The table lists 13 crystals that contain nitrogen together with their band gaps, calculated with HSE06@PBE in GPAW. Structural relaxation preceded the calculations and was carried out with PBEsol. Unlike the other columns, the mean atomic mass is obtained from the formula and not from calculation.

```
crystal	structure	band gap (eV)	mean atomic mass (u)
LiMgN	Pnma	3.51	15.08
KCNO	Pbcm	6.24	20.28
Al4InBN6	P3m1	2.28	26.47
ZnSiN2	R3m	2.22	30.37
HfSi5N8	R-3m	3.27	30.78
AlGa4BN6	Cm	3.83	33.39
Zn2SiGeN4	P2_1	4.18	35.94
KYMgN2	P-4m2	2.03	36.06
Zr2HfSi3N8	Pm	3.21	39.80
AlGa4InN6	P3m1	2.19	42.06
Ge3Sn3N8	R-3m	1.60	49.01
Ca3BiN	Pm-3m	1.25	68.64
Hf3Sn3N8	R-3m	1.33	71.69
```

Crystals with a higher mean atomic mass tend to have a smaller band gap. An exception is Zn2SiGeN4 compared with Al4InBN6. Although Zn2SiGeN4 has the higher mean atomic mass, 35.94 u against 26.47 u, its band gap of 4.18 eV is larger than the 2.28 eV of Al4InBN6.

Another case of this kind concerns AlGa4BN6 and ZnSiN2. Although the mean atomic mass of AlGa4BN6 (33.39 u) is higher than that of ZnSiN2 (30.37 u), the band gap of AlGa4BN6, 3.83 eV, is larger than the 2.22 eV found for ZnSiN2. A similar mean atomic mass does not imply a similar band gap. For Zn2SiGeN4 and KYMgN2 the mean atomic mass is 35.94 u and 36.06 u, while the band gap is 4.18 eV and 2.03 eV.

Calculations of this kind do not establish whether all of these crystals can be made. Some of them exist only on paper.